## Crystals of three elements: elastic constant C13 and linear thermal expansion coefficient at 300 K

Listed below are 16 crystals of three elements with their elastic constant C13 and linear thermal expansion coefficient at 300 K, all calculated in VASP 6.6.1 with LDA.

| crystal | structure | C13 (GPa) | linear thermal expansion at 300 K (×10⁻⁶/K) |
|---|---|---|---|
| NaInO2 | R-3m | 53.2 | 13.05 |
| CuScO2 | R-3m | 121.7 | 1.62 |
| HgCdSe2 | P-4m2 | 52.0 | 1.96 |
| NaCoO2 | R-3m | 91.8 | 9.26 |
| ZnCdTe2 | P-4m2 | 42.6 | 6.27 |
| Al2PN | P-4m2 | 106.8 | 3.53 |
| Ca2PI | R-3m | 23.9 | 16.89 |
| NaRhO2 | R-3m | 85.3 | 10.32 |
| CdGeN2 | R-3m | 110.2 | 10.22 |
| ScAlN2 | P4/mmm | 138.7 | 10.43 |
| NaYSe2 | R-3m | 26.1 | 17.29 |
| CdZnS2 | P-4m2 | 67.0 | 4.70 |
| Ca2AsI | R-3m | 22.6 | 18.19 |
| ZnGeN2 | R-3m | 104.4 | 11.67 |
| Ba2NCl | R-3m | 39.0 | 12.39 |
| NaYS2 | R-3m | 29.2 | 16.04 |

The largest linear thermal expansion coefficient at 300 K is found for Ca2AsI and the smallest for CuScO2, with 18.19 ×10⁻⁶/K and 1.62 ×10⁻⁶/K. A higher elastic constant C13 mostly goes with a smaller linear thermal expansion coefficient at 300 K. Compared with HgCdSe2, ScAlN2 has the higher elastic constant C13 (138.7 GPa against 52.0 GPa) and still the larger linear thermal expansion coefficient at 300 K (10.43 ×10⁻⁶/K against 1.96 ×10⁻⁶/K). The 4 crystals that contain cadmium have a mean linear thermal expansion coefficient at 300 K of 5.79 ×10⁻⁶/K. The others average 11.72 ×10⁻⁶/K.